Crystals of four elements: maximum zone-centre phonon frequency without LO shift, Debye temperature and minimum optical phonon frequency

For 14 crystals of four elements I have computed the maximum zone-centre phonon frequency without LO shift, Debye temperature and minimum optical phonon frequency with PET-OMAD-S, using UPET. The results are collected in the table below.

| crystal | max. phonon at Γ, no LO shift (cm⁻¹) | elastic Debye temperature (K) | min. optical phonon at Γ (cm⁻¹) |
|---|---|---|---|
| Ge4SnSe4S (C2/m) | 181 | 273 | -76.8 |
| MgZnCdTe3 (P6_3mc) | 275 | 179 | 18.4 |
| In2Au2Te3S (C2) | 295 | 155 | 20.6 |
| HgPb2TeS2 (P3m1) | 211 | 95 | 26.1 |
| K2HgSnTe4 (I-42m) | 184 | 128 | 27.4 |
| SrZrAl2Ge2 (Imm2) | 435 | 295 | 34.8 |
| AlCd2AgSe4 (I-42m) | 339 | 200 | 38.1 |
| ZnGa4As4S (R3m) | 335 | 316 | 40.8 |
| AlGa2SbAs2 (I-4m2) | 350 | 295 | 60.3 |
| Ti2Mo2CN3 (R3m) | 687 | 672 | 115.8 |
| NaScTeS (R3m) | 294 | 296 | 119.3 |
| Nb2WMoSi8 (Cmm2) | 385 | 601 | 120.9 |
| TiTaAl2Ru4 (R-3m) | 318 | 460 | 130.7 |
| NbWMoSi6 (Fmm2) | 395 | 612 | 150.4 |

The highest maximum zone-centre phonon frequency without LO shift in the table belongs to Ti2Mo2CN3 and the lowest to Ge4SnSe4S. I find that Debye temperature and maximum zone-centre phonon frequency without LO shift tend to rise together: where the Debye temperature is higher, the maximum zone-centre phonon frequency without LO shift is usually higher as well. A counterexample: NaScTeS (Debye temperature 296 K, maximum zone-centre phonon frequency without LO shift 294 cm⁻¹) and AlCd2AgSe4 (Debye temperature 200 K, maximum zone-centre phonon frequency without LO shift 339 cm⁻¹). The Debye temperature of NaScTeS is higher, yet its maximum zone-centre phonon frequency without LO shift is lower.

A negative frequency in the table below is my shorthand for an imaginary one, and its presence tells us that this form of the structure is unstable.